Mean nearest-neighbour distance and band gap in a set of films that contain antimony

Quantum ESPRESSO 7.5 was used with PBE for all entries. The table holds mean nearest-neighbour distance and band gap. It covers 7 films that contain antimony.

| crystal | crystal structure | film | mean nearest-neighbour distance (Å) | band gap (eV) |
|---|---|---|---|---|
| CaZrSb2(11-20) | R-3m | 6.3 Å | 2.94 | 0.0 |
| Sr4Sb2O(100) | I4/mmm | 5.0 Å | 2.82 | 0.8 |
| MnPtSb(110) | half-Heusler | 11.0 Å | 2.64 | 0.0 |
| AlGaSbAs(11-20) | P3m1 | 10.6 Å | 2.54 | 0.9 |
| AlGa3Sb2As2(11-20) | P3m1 | 4.2 Å | 2.48 | 1.6 |
| Ga3SbAsP(11-20) | P3m1 | 8.2 Å | 2.46 | 1.0 |
| SrSb2O6(11-20) | P-31m | 10.7 Å | 2.03 | 2.0 |

A larger mean nearest-neighbour distance mostly goes with a smaller band gap. The link is not strict. Not every pair fits. Sr4Sb2O(100) has the larger mean nearest-neighbour distance, 2.82 Å compared with 2.64 Å for MnPtSb(110). Its band gap, 0.8 eV, is larger than the 0.0 eV of MnPtSb(110).